## Calculated effective electron mass and band gap for crystals that contain yttrium

The table lists effective electron mass and band gap for 6 crystals that contain yttrium, calculated with revPBE in Quantum ESPRESSO 7.5. Geometries come from a prior relaxation with PBEsol.

```
crystal            electron mass (mₑ)  band gap (eV)
Li4YTaO6 (C2)                    0.88            4.1
YGa5N6 (Cm)                      0.19            1.7
Y2Si2O7 (C2/m)                   0.55            5.2
YAl2GaN4 (P-42m)                 0.24            2.0
YSc2InN4 (I4/mmm)                0.33            0.7
YInSi2O7 (C2)                    0.49            3.9
```

The band gap ranges from 0.7 eV for YSc2InN4 to 5.2 eV for Y2Si2O7. On the whole, the effective electron mass is larger where the band gap is larger. The trend does not hold for YGa5N6 and YSc2InN4. YGa5N6 has the larger band gap, 1.7 eV against 0.7 eV, but its effective electron mass is smaller, 0.19 mₑ against 0.33 mₑ. The 3 crystals that contain oxygen have a mean band gap of 4.4 eV, the others one of 1.5 eV.